### Calculated band gaps for crystals of space group Imm2

The table lists the band gaps of 11 crystals of space group Imm2, calculated with HSE06 in the unnamed code. The crystal structures were relaxed with r2SCAN before these calculations. The column for mean atomic mass comes from the formula, not from the calculations.

```
crystal     band gap (eV)  mean atomic mass (u)
ZnHg2Te3            0.576                   142
BeHg2S3             1.488                    84
Hg5TeSe3S           0.000                   140
Zn2CdSe3            1.978                    80
Cd3TeSeS            1.389                    96
Zn2CdS3             2.772                    57
Zn3TeSeS            2.141                    72
Zn2CdO3             1.703                    49
GaIn4Sb2P3          0.421                    87
GaIn4As2P3          0.956                    77
CdHg2S3             0.920                   102
```

The band gap and the mean atomic mass tend to move in opposite directions: a larger band gap usually comes with a lower mean atomic mass. BeHg2S3 and GaIn4As2P3 go against this tendency. BeHg2S3 has the larger band gap (1.488 eV against 0.956 eV), yet its mean atomic mass is higher: 84 u against 77 u.

Of all entries, Zn2CdS3 has the largest band gap (2.772 eV) and Hg5TeSe3S the smallest band gap (0.000 eV). The 5 crystals that contain zinc have a mean band gap of 1.834 eV, the others a mean of 0.862 eV.